This brief records the maximum shift of a host atom and maximum atomic spin moment calculated for 12 point defects in crystals that contain silicon. All values came from r2SCAN calculations run in VASP 6.6.1.

| crystal | crystal structure | defect | max. shift of a host atom (Å) | max. spin moment of an atom (μB) |
|---|---|---|---|---|
| MnSi | P2_13 | Si-on-Mn antisite, cell of 32 atoms | 0.162 | 2.2 |
| BaTiSi3O9 | P-6c2 | Ti interstitial, cell of 29 atoms | 0.292 | 2.1 |
| SrCaSi | Pnma | Sr vacancy, cell of 23 atoms | 0.326 | 0.2 |
| Si3Ge3N8 | P31c | N vacancy (next to 1 Ge and 2 Si), cell of 27 atoms | 0.222 | 0.2 |
| SnSiO4 | P-42_1m | Si vacancy, cell of 23 atoms | 0.180 | 0.6 |
| ZnSiCl6 | R-3 | Zn vacancy, cell of 31 atoms | 0.117 | 0.1 |
| TiSiC2 | P3m1 | C vacancy (site 2 of 6), cell of 35 atoms | 0.075 | 0.3 |
| Si3N4 | I-43d | Si vacancy, cell of 27 atoms | 0.151 | 0.5 |
| Hf2Si3C5 | P3m1 | Si vacancy (site 3 of 3), cell of 29 atoms | 0.370 | 0.4 |
| Co4SiGe | Pmc2_1 | Co-on-Si antisite, cell of 24 atoms | 0.063 | 2.1 |
| Ti5SiN8 | I-4 | N interstitial, cell of 29 atoms | 0.849 | 0.2 |
| ZnSiO3 | R32 | Si vacancy, cell of 39 atoms | 0.328 | 0.4 |

- The N interstitial in Ti5SiN8 had the largest maximum shift of a host atom, at 0.849 Å, and the Co-on-Si antisite in Co4SiGe the smallest, at 0.063 Å.
- Across the entries, the maximum shift of a host atom and the maximum atomic spin moment varied without a clear pattern between them.
- For the 3 entries that contain nitrogen, the mean maximum shift of a host atom came to 0.407 Å. For the others it came to 0.213 Å.